The elastic constant C12 and elastic constant C13 of crystals of space group P3m1

For 12 crystals of space group P3m1 I calculated the elastic constant C12 and elastic constant C13 with SevenNet-0, running the calculations in SevenNet. The results are in the table that follows. The mean atomic mass is not a result of the calculations. It follows from the formula.

```
crystal        C12 (GPa)  C13 (GPa)  mean atomic mass (u)
NiPdSi             192.4     124.99                    64
AlCuIr             179.5     132.55                    94
ScAlInN3           136.7      98.87                    38
Zr4Hf2P5C           83.8     112.57                    74
Mg4GeSnO8           74.7      56.63                    30
MgCdNF              60.9      44.21                    42
GaCuS2              59.6      39.67                    49
Mg2ZnCd3Se2S4       42.0      34.78                    61
HgCdSe2             38.5      32.24                   118
HfTiSO              37.5      70.01                    69
In4As3P             33.5      28.53                    89
LaY                 27.3      26.93                   114
```

I find the highest elastic constant C12 for NiPdSi, 192.4 GPa, and the lowest for LaY, 27.3 GPa. On the whole, the elastic constant C13 is higher where the elastic constant C12 is higher, though not in every case. Compare GaCuS2 with HfTiSO. Although GaCuS2 has the higher elastic constant C12, 59.6 GPa against 37.5 GPa, its elastic constant C13 of 39.67 GPa is lower than that of HfTiSO, 70.01 GPa.